## Films that contain platinum: surface energy, work function and density of states near the Fermi level

CP2K calculations with PBE provided the surface energy, work function and density of states near the Fermi level of the 10 films that contain platinum in the table.

| crystal | crystal structure | film | surface energy (J/m²) | work function (eV) | DOS within 0.2 eV of the Fermi level (states/eV per atom) |
|---|---|---|---|---|---|
| PtRh(101) | P4/mmm | 6.8 Å | 1.9 | 5.456 | 2.2 |
| Pt2Ge(10-10) | P-62m | 17.7 Å | 1.3 | 5.008 | 0.3 |
| PtSi(010) | Pnma | 5.5 Å | 1.5 | 4.840 | 0.4 |
| TiPtSi2(010) | Pmc2_1 | 19.9 Å | 1.5 | 4.782 | 0.6 |
| PdPtSi2(010) | P2_1/m | 5.4 Å | 1.4 | 4.706 | 0.4 |
| PtIrSiGe(010) | P2_1/m | 3.7 Å | 1.1 | 4.653 | 0.5 |
| Al4CuPt(100) | I422 | 6.1 Å | 1.4 | 4.423 | 0.4 |
| Pt2Si3(0001) | P6_3/mmc | 18.1 Å | 1.2 | 4.404 | 0.3 |
| PtPb(10-10) | NiAs type | 15.2 Å | 0.6 | 4.032 | 0.6 |
| La2AlPtSi2(100) | Imm2 | 4.3 Å | 1.2 | 2.750 | 0.9 |

The largest and smallest values of the work function are those of PtRh(101) (5.456 eV) and La2AlPtSi2(100) (2.750 eV). In general, the surface energy is higher where the work function is larger. Contrary to this tendency, the surface energy of Pt2Ge(10-10) (1.3 J/m²) is lower than that of TiPtSi2(010) (1.5 J/m²), even though the work function of Pt2Ge(10-10) (5.008 eV) is larger than that of TiPtSi2(010) (4.782 eV).